# Fermi velocity and volume per atom for a set of crystals of two elements

For 9 crystals of two elements, the table gives the Fermi velocity and volume per atom as calculated with PBE. The calculations were run in VASP 6.6.1.

| crystal | mean Fermi velocity (×10⁵ m/s) | volume per atom (Å³) |
|---|---|---|
| MgAg (CsCl type) | 12.6 | 18.5 |
| AlAg (Cmmm) | 10.8 | 17.3 |
| Cu2Pt (CdI2 type) | 8.1 | 13.4 |
| WS3 (ReO3 type) | 5.1 | 25.7 |
| RuMo (WC type) | 4.9 | 14.8 |
| Nb2Mn (P-3m1) | 4.7 | 15.6 |
| NiCu2 (Immm) | 4.6 | 11.5 |
| ScAl (CsCl type) | 4.5 | 19.3 |
| Pt2Os (Immm) | 3.4 | 15.1 |

Comparing the volume per atom with the Fermi velocity, there is no clear relation between them for this set of crystals. WS3 has the largest volume per atom in the table, 25.7 Å³, and NiCu2 the smallest, 11.5 Å³.